## Point defects in crystals that contain tin: change in volume per atom and distance to the site's neighbours

The table lists the change in volume per atom and distance to the site's neighbours of 12 point defects in crystals that contain tin, calculated with PBEsol in the unnamed plane-wave code.

| crystal | crystal structure | defect | change in volume (%) | mean distance to neighbours (Å) |
|---|---|---|---|---|
| SnS2 | Fd-3m | 25% Si | -5.63 | 2.3392 |
| GeSn2C | P-4m2 | Al-doped, cell of 32 atoms | -1.86 | 2.2775 |
| CdSnSb2 | R3m | Se-doped, cell of 28 atoms | -0.62 | 2.8340 |
| Si2Ge3Sn | P3m1 | In-doped, cell of 48 atoms | -0.43 | 2.5748 |
| Zn2Sn2Sb3As | C2 | Bi-doped, cell of 32 atoms | 0.61 | 2.8095 |
| SiSn | R3m | 20% Sb | 0.92 | 2.8493 |
| ZnCdSn2O6 | R3 | Sb-doped, cell of 40 atoms | 1.03 | 2.0391 |
| Au2PdSn3 | R-3c | Ag-doped, cell of 24 atoms | 1.37 | 2.8512 |
| Cu2ZnSnS4 | I-42m | Ag-doped, cell of 40 atoms | 1.39 | 2.4672 |
| Zr5Sn2C3 | R-3m | S-doped, cell of 30 atoms | 1.80 | 2.4665 |
| MgSnAsP | I2_12_12_1 | Te-doped, cell of 32 atoms | 1.80 | 2.8314 |
| SiGeSn2 | P3m1 | Sb-doped, cell of 32 atoms | 2.13 | 2.8287 |

Sorting the crystals by change in volume per atom reveals no clear pattern in the distance to the site's neighbours. The distance to the site's neighbours is largest for Ag-doped Au2PdSn3 (2.8512 Å) and smallest for Sb-doped ZnCdSn2O6 (2.0391 Å).